In the table below, 12 crystals that contain sulfur are listed together with their band gap and Poisson's ratio, which were calculated with PBEsol using CP2K. The values of the mean atomic mass follow directly from the chemical formula and are not calculated results.

| crystal | structure | band gap (eV) | Poisson's ratio | mean atomic mass (u) |
|---|---|---|---|---|
| CdPb2S3 | P-3m1 | 0.60 | 0.322 | 103.8 |
| PdPtS2 | I4_122 | 0.00 | 0.403 | 91.4 |
| Pb4SeS3 | Pmmm | 0.15 | 0.260 | 125.5 |
| Ta2S5 | C2/m | 0.00 | 0.308 | 74.6 |
| PdS | P4_2/mmc | 0.00 | 0.414 | 69.2 |
| Pb4Se3S | Pm-3m | 0.00 | 0.262 | 137.2 |
| Al2CuAuS4 | I-4 | 1.04 | 0.366 | 55.3 |
| InTlSeS | R3m | 0.00 | 0.302 | 107.6 |
| CrAgS2 | P-3m1 | 0.35 | 0.417 | 56.0 |
| Cd2HgSeS2 | Imm2 | 0.15 | 0.373 | 94.8 |
| CoS | rock salt | 0.00 | 0.376 | 45.5 |
| Pb4TeSeS2 | Pmmm | 0.00 | 0.265 | 137.4 |

CrAgS2 is found to have the highest Poisson's ratio in the table (0.417), while Pb4SeS3 has the lowest (0.260). A higher Poisson's ratio tends to go with a lower mean atomic mass in this table. This does not hold for PdPtS2 and Al2CuAuS4. The Poisson's ratio of PdPtS2 is higher (0.403 against 0.366), but its mean atomic mass is higher (91.4 u against 55.3 u).

It cannot be concluded from these calculations that all of the crystals listed can be made, since some exist only on paper.